Computed band gaps across crystals of three elements

Table of band gaps, calculated with GLLB-SC in GPAW, covering 13 crystals of three elements. Structures were relaxed beforehand with r2SCAN+D3(BJ). The mean atomic mass needs no calculation beyond the formula.

| crystal | structure | mean atomic mass (u) | band gap (eV) |
|---|---|---|---|
| B2PN | P-6m2 | 16.7 | 0.7 |
| TeH2O3 | P1 | 29.6 | 5.7 |
| AlBAs2 | Pmm2 | 46.9 | 1.0 |
| Mo2SeS3 | P2_1/m | 61.2 | 1.3 |
| ZrBrN | Pmmn | 61.7 | 3.5 |
| BiSb3S6 | Cm | 76.7 | 2.0 |
| Sb4Se3S3 | Pmn2_1 | 82.0 | 1.8 |
| W2SeS3 | P2/m | 90.5 | 1.4 |
| W2SeS3 | Pmm2 | 90.5 | 1.4 |
| MoTeSe | P-6m2 | 100.8 | 0.6 |
| MoTeSe | P6_3mc | 100.8 | 1.1 |
| W2Se3S | C2/m | 106.1 | 1.4 |
| W4Te3Se5 | Cm | 126.1 | 1.4 |

The band gap does not follow the mean atomic mass in any obvious way across these crystals. Mean band gap: 1.3 eV for the 8 crystals that contain selenium, 2.6 eV for the rest. Range of band gap: from 0.6 eV for MoTeSe (P-6m2) up to 5.7 eV for TeH2O3. The mean atomic mass hardly differs between Mo2SeS3 (61.2 u) and ZrBrN (61.7 u), yet the band gap does: 1.3 eV against 3.5 eV.